The table below lists the net spin moment per atom and density of states near the Fermi level of 6 crystals that contain vanadium, calculated with PBEsol in FLEUR. We did not relax the structures with the same method: that step was done with LDA. Unlike the other columns, the mean atomic mass is simply worked out from the formula.

\begin{tabular}{lrrrr}
\hline
crystal & structure & net moment per atom (μB) & DOS within 0.2 eV of the Fermi level (states/eV per atom) & mean atomic mass (u) \\
\hline
HfTiVO6 & P3m1 & 0.11 & 0.306 & 41.48 \\
VCrO4 & Cmmm & 0.49 & 0.345 & 27.82 \\
VMnO4 & Cmmm & 0.49 & 0.482 & 28.31 \\
VFeO4 & Cmmm & 0.25 & 0.671 & 28.46 \\
VMnS4 & Cmmm & 0.29 & 0.732 & 39.02 \\
VNiSi & half-Heusler & 0.27 & 1.320 & 45.91 \\
\hline
\end{tabular}

In most cases, the crystal with the larger net spin moment per atom has the lower mean atomic mass. Compare VMnS4 and VFeO4: VMnS4 has a larger net spin moment per atom, 0.29 μB against 0.25 μB, and still its mean atomic mass of 39.02 u is higher than the 28.46 u of VFeO4.